## Crystals that contain gallium: band gaps

For 10 crystals that contain gallium, we calculated the band gaps with LDA as implemented in ABINIT. The calculations used structures that had previously been relaxed with PBEsol. The mean atomic mass follows from the formula alone and does not come from the calculations.

| crystal | band gap (eV) | mean atomic mass (u) |
|---|---|---|
| GaPd (P2_13) | 0.000 | 88 |
| AlGaInB5N8 (Pm) | 2.604 | 24 |
| Al2GaInO6 (Pm) | 2.458 | 33 |
| GaN (zinc blende) | 1.808 | 42 |
| Al4GaBN6 (P3m1) | 3.636 | 23 |
| GaCuO2 (R-3m) | 0.948 | 41 |
| AlGaPN (P3m1) | 0.000 | 35 |
| Ga3P2N (Cmc2_1) | 1.523 | 48 |
| Al2GaP3 (I-4m2) | 1.459 | 36 |
| GaInCu2O4 (P-3m1) | 0.481 | 47 |

On the whole, the mean atomic mass and the band gap move in opposite directions, with a higher mean atomic mass mostly matching a smaller band gap. Ga3P2N and AlGaPN run against this tendency. Ga3P2N has the higher mean atomic mass of the two (48 u against 35 u), yet its band gap is larger (1.523 eV against 0.000 eV). Separating the 5 crystals that contain aluminium from the rest gives mean band gap values of 2.031 eV and 0.952 eV, respectively.

Calculated band gaps at the LDA level are usually smaller than measured band gaps.